### Computed band gap and formation energy, crystals that contain sulfur

Here we list 10 crystals that contain sulfur together with their band gap and formation energy. The values are results of PBE calculations that we run in Quantum ESPRESSO 7.5.

| crystal | structure | band gap (eV) | formation energy (eV/atom) |
|---|---|---|---|
| InBSF4 | F-43m | 0.00 | -1.8776 |
| ZrS2 | I4_1/amd | 0.39 | -1.4686 |
| Mg2Zn4SeS5 | P3m1 | 1.78 | -0.9657 |
| NbVS4 | Pmma | 0.00 | -0.6855 |
| InCdS2Br | C2/m | 1.42 | -0.6555 |
| Nb2S5 | P2/m | 0.00 | -0.6085 |
| TaNbS8 | P422 | 0.00 | -0.5554 |
| In2S3 | Ia-3 | 0.51 | -0.5152 |
| VGaSb4S10 | Cm | 0.44 | -0.3196 |
| W3S8 | Cmmm | 0.00 | -0.1632 |

Sorting by band gap does not bring the formation energy values into any clear order. For the 3 crystals that contain niobium, the mean band gap is 0.00 eV. For all others it is 0.65 eV.